For 9 films that contain zirconium, the density of states near the Fermi level and work function were computed with WC. The program used was GPAW. The table summarises the results. The crystal structures used here had previously been relaxed with PBEsol.

```
crystal	crystal structure	film	DOS within 0.2 eV of the Fermi level (states/eV per atom)	work function (eV)
ZrN(110)	rock salt	8.0 Å	0.487	2.78
ZrAu2(110)	–	10 Å, Au at the surface	0.501	4.46
ZrWC2(11-20)	P-6m2	9.3 Å	0.533	3.85
ZrAuPd(110)	–	10 Å, Pd at the surface	0.567	4.19
ZrTiSi2(100)	Pmn2_1	7.4 Å	0.600	3.76
ZrAgAu(110)	–	10 Å, Ag at the surface	0.755	4.43
ZrWSi(010)	Ima2	12.5 Å	0.788	3.47
ZrCdAu(110)	–	10 Å, Cd at the surface	0.853	4.23
Zr2Pd(100)	I4/mmm	8.3 Å	1.063	3.66
```

The work function ranges from 2.78 eV for ZrN(110) to 4.46 eV for ZrAu2(110). Knowing the density of states near the Fermi level of a crystal in this table does not allow a reliable guess at its work function.